### Calculated density of states near the Fermi level and formation energy for crystals of three elements

The following 10 crystals of three elements were calculated with PBE. The program was Quantum ESPRESSO. The table shows their density of states near the Fermi level and formation energy. One column differs in kind. The mean atomic mass follows from the formula and is not a calculated result.

| crystal | structure | DOS within 0.2 eV of the Fermi level (states/eV per atom) | mean atomic mass (u) | formation energy (eV/atom) |
|---|---|---|---|---|
| FeCuRe2 | Pmm2 | 0.77 | 123.0 | 0.22 |
| AlCuIr2 | P3m1 | 0.87 | 118.7 | -0.13 |
| Ta3NbC4 | C2/m | 0.34 | 85.5 | -0.65 |
| GaFe2Sb | P2_1 | 0.97 | 75.8 | 0.11 |
| Ta2Nb3N5 | Cm | 0.07 | 71.1 | -1.17 |
| MgSn3S4 | R-3m | 0.02 | 63.6 | -0.63 |
| Cu5Se2S3 | R3m | 0.86 | 57.2 | -0.16 |
| NbV2Al | Ama2 | 1.51 | 55.4 | -0.13 |
| AlNiCu | Cm | 0.51 | 49.7 | -0.26 |
| MgCu2O3 | Imm2 | 0.76 | 33.2 | -1.10 |

Crystals with a higher density of states near the Fermi level tend to have a higher formation energy as well. The rule is not strict. NbV2Al is an exception. Its density of states near the Fermi level is higher than that of FeCuRe2 (1.51 states/eV per atom against 0.77 states/eV per atom). Yet its formation energy, -0.13 eV/atom, is lower than that of FeCuRe2, 0.22 eV/atom. MgCu2O3 is a further exception. Its density of states near the Fermi level is higher than that of MgSn3S4, 0.76 states/eV per atom against 0.02 states/eV per atom. Yet its formation energy is lower, -1.10 eV/atom against -0.63 eV/atom. The density of states near the Fermi level reaches its maximum for NbV2Al and its minimum for MgSn3S4. The two values are 1.51 states/eV per atom and 0.02 states/eV per atom. The mean density of states near the Fermi level is 0.96 states/eV per atom among the 3 crystals that contain aluminium. It is 0.54 states/eV per atom among all other entries. A similar density of states near the Fermi level does not imply a similar formation energy. For FeCuRe2 the values are 0.77 states/eV per atom and 0.22 eV/atom. For MgCu2O3 they are 0.76 states/eV per atom and -1.10 eV/atom.